### Computed volume per atom and density of crystals of three elements

Here are 9 crystals of three elements with their volume per atom and density, calculated with GFN1-xTB using tblite. Only the mean atomic mass is not a result of the calculations, since it follows from the formula.

| crystal | structure | mean atomic mass (u) | volume per atom (Å³) | density (g/cm³) |
|---|---|---|---|---|
| Ge7Sn8C | F-43m | 92 | 25.948 | 5.88 |
| NbMo3Se8 | Imm2 | 84 | 19.227 | 7.29 |
| Ga2AsP | Pmn2_1 | 61 | 23.205 | 4.39 |
| WMo4S10 | Cm | 59 | 17.492 | 5.62 |
| Al3AsP2 | Pmm2 | 36 | 21.434 | 2.81 |
| AlGa3O6 | R32 | 33 | 10.314 | 5.35 |
| GeSiC2 | P-4m2 | 31 | 11.769 | 4.40 |
| B5As2N3 | R3m | 25 | 8.841 | 4.62 |
| TiSi4C5 | R3m | 22 | 11.273 | 3.24 |

Broadly speaking, a crystal with a higher mean atomic mass also has a larger volume per atom, but the pattern is not strict. NbMo3Se8 doesn't follow this. Its mean atomic mass is higher than that of Ga2AsP (84 u against 61 u), yet its volume per atom, 19.227 Å³, is smaller than the 23.205 Å³ of Ga2AsP. In terms of volume per atom, the range runs from 8.841 Å³ for B5As2N3 up to 25.948 Å³ for Ge7Sn8C.